The lattice parameter a and density of crystals of space group Pmm2

For 7 crystals of space group Pmm2, the table gives the lattice parameter a and density as BLYP calculations in SIESTA yield them. The mean atomic mass in the table follows from the formula and not from the calculations.

| crystal | a (Å) | mean atomic mass (u) | density (g/cm³) |
|---|---|---|---|
| ZrHClO | 3.131 | 36 | 3.932 |
| TiHClO | 3.097 | 25 | 3.015 |
| TaNb3C2N2 | 2.905 | 64 | 9.056 |
| CoRu3 | 2.741 | 91 | 10.977 |
| HfHClO | 3.043 | 58 | 6.221 |
| SnHClO | 3.612 | 43 | 3.676 |
| CaHf2PbO6 | 4.142 | 70 | 7.847 |

The table shows a tendency for the density to increase along with the mean atomic mass. SnHClO and ZrHClO run against this trend: SnHClO has the higher mean atomic mass (43 u against 36 u), yet its density is lower, 3.676 g/cm³ against 3.932 g/cm³. The lower density of SnHClO compared with ZrHClO comes from a larger volume per atom: 19.328 Å³, against 15.170 Å³. This outweighs the heavier atoms of SnHClO. CoRu3 has the highest density in the table, 10.977 g/cm³, and TiHClO the lowest, 3.015 g/cm³.